Films that contain silicon and their surface energy, work function, mean nearest-neighbour distance and density of states near the Fermi level

Calculations with the unnamed plane-wave code at the PBE level have now been completed for 18 films that contain silicon, and the table gives their surface energy, work function, mean nearest-neighbour distance and density of states near the Fermi level.

| crystal | crystal structure | film | surface energy (J/m²) | work function (eV) | mean nearest-neighbour distance (Å) | DOS within 0.2 eV of the Fermi level (states/eV per atom) |
|---|---|---|---|---|---|---|
| ScNbSi2(010) | Pmc2_1 | 15.6 Å | 1.908 | 3.724 | 2.536 | 0.560 |
| NiPdSiGe(010) | P2_1/m | 6.9 Å | 1.317 | 4.559 | 2.315 | 0.479 |
| TiSi(010) | Pnma | 9.1 Å | 1.904 | 3.905 | 2.461 | 0.600 |
| NiIrSi2(010) | Pmc2_1 | 11.9 Å | 2.588 | 4.676 | 2.327 | 0.351 |
| ZrTiSi2(100) | Pmn2_1 | 7.5 Å | 1.827 | 3.715 | 2.506 | 0.598 |
| VSiC2(11-20) | P3m1 | 4.7 Å | 2.190 | 4.576 | 1.852 | 0.398 |
| CaSi2(11-20) | R-3m | 5.8 Å | 0.783 | 3.624 | 2.569 | 0.445 |
| TiReSi(10-10) | P-62m | 19.7 Å | 2.750 | 4.506 | 2.506 | 0.490 |
| TaSi2SnC2(11-20) | P3m1 | 4.7 Å | 1.605 | 4.599 | 2.003 | 0.479 |
| NiSi2(110) | fluorite | 5.8 Å | 1.262 | 4.975 | 2.338 | 0.494 |
| MoSiC2(11-20) | P6_3mc | 4.7 Å | 1.711 | 4.667 | 1.870 | 0.329 |
| ZrHfSi2(100) | P2_1/m | 5.3 Å | 1.761 | 3.725 | 2.646 | 0.610 |
| Co2NiSi6(100) | Immm | 5.7 Å | 1.626 | 4.874 | 2.307 | 0.503 |
| TaSi2(0001) | P6_222 | 13.2 Å | 2.355 | 4.210 | 2.590 | 0.656 |
| Ta6SiC5(100) | C2/m | 14.6 Å | 3.181 | 3.974 | 2.189 | 0.409 |
| CoNiSi2(110) | Pmm2 | 8.7 Å | 1.235 | 4.880 | 2.309 | 0.569 |
| Ni3PdSi4(010) | P2_1/m | 3.4 Å | 1.573 | 4.519 | 2.217 | 0.619 |
| NbReSi(10-10) | P-62m | 17.9 Å | 2.554 | 4.444 | 2.528 | 0.560 |

- At 3.181 J/m², the surface energy of Ta6SiC5(100) is the highest in the set, while CaSi2(11-20) comes lowest with 0.783 J/m².
- As far as this table goes, knowing the surface energy says little about the work function.
- On average, the surface energy comes to 2.380 J/m² for the 3 crystals that contain tantalum, against 1.799 J/m² for the rest.